The 13 crystals of space group C2/m below are listed with their density and longitudinal speed of sound, computed by MACE-MPA-0 in MACE.

```
crystal,density (g/cm³),longitudinal speed of sound (km/s)
FeAu3,16.0,3.272
HgPd2Pt,15.1,3.708
ZrHf2TiN4,10.1,6.609
HfTiN2,9.8,6.634
Ni5Pd,9.4,5.764
ScHf3Al2Ga2,8.7,4.593
FeCo3,8.6,5.222
ScAlBi2O6,7.5,5.259
ScInN2,6.4,6.982
In4SiO8,5.8,5.093
NaSn2BiO6,5.5,3.907
Co3RuSi8,5.2,6.586
BaZrAl8,3.6,5.311
```

Sorting by density does not bring the values of longitudinal speed of sound into any recognizable order.